## Table of density and volume per atom for elemental crystals

The density and volume per atom of 7 elemental crystals are given in the table. All of them were obtained from calculations with PBE+rVV10 in VASP 6.6.1.

| crystal | structure | density (g/cm³) | volume per atom (Å³) |
|---|---|---|---|
| Ge | diamond | 5.13 | 23.49 |
| Mg | hcp | 1.77 | 22.79 |
| C | P6_3/mmc | 3.51 | 5.68 |
| Ni | fcc | 9.05 | 10.77 |
| Pb | fcc | 11.09 | 31.04 |
| Sr | I4_1/amd | 2.69 | 54.00 |
| Te | R-3m | 6.57 | 32.27 |

Of the crystals in the table, Pb has the highest density (11.09 g/cm³) and Mg the lowest density (1.77 g/cm³). I could not find any clear connection between the density and the volume per atom in these crystals. Density is the mean atomic mass divided by the volume per atom. With mass in u and volume in Å³, multiply by 1.6605 to get g/cm³.